How chromium-doped crystals differ in distance to the site's neighbours and maximum atomic spin moment

None of the values below were measured. The distance to the site's neighbours and maximum atomic spin moment of these 8 chromium-doped crystals were calculated with PBEsol in Quantum ESPRESSO.

```
crystal   crystal structure                      defect  mean distance to neighbours (Å)  max. spin moment of an atom (μB)
MnS               rock salt  Cr-doped, cell of 32 atoms                             2.43                               3.8
VO2                P4_2/mnm  Cr-doped, cell of 24 atoms                             1.92                               2.0
Ca2Mn3O8               C2/m  Cr-doped, cell of 26 atoms                             1.93                               2.4
TiMnO3                  R3c  Cr-doped, cell of 40 atoms                             1.99                               3.7
MnB2                 P6/mmm  Cr-doped, cell of 24 atoms                             2.25                               2.1
Cu2O                  Pn-3m  Cr-doped, cell of 24 atoms                             1.93                               2.9
MnAu              CsCl type  Cr-doped, cell of 32 atoms                             2.74                               3.8
MnMoO4                 P2/c  Cr-doped, cell of 24 atoms                             1.95                               2.5
```

- Where the distance to the site's neighbours is larger, the maximum atomic spin moment is mostly larger too.
- The tendency has exceptions, among them Cr-doped MnB2 and Cr-doped Cu2O. Although the distance to the site's neighbours of Cr-doped MnB2 is larger, at 2.25 Å against 1.93 Å, its maximum atomic spin moment is smaller: 2.1 μB against 2.9 μB.
- Looking at distance to the site's neighbours alone, Cr-doped MnAu leads with 2.74 Å, and Cr-doped VO2 trails with 1.92 Å.
- The 5 crystals that contain oxygen have a mean distance to the site's neighbours of 1.94 Å, the others one of 2.47 Å.
- In distance to the site's neighbours, Cr-doped VO2 and Cr-doped Cu2O hardly differ (1.92 Å and 1.93 Å), yet the maximum atomic spin moment of Cr-doped VO2 is 2.0 μB while that of Cr-doped Cu2O is 2.9 μB.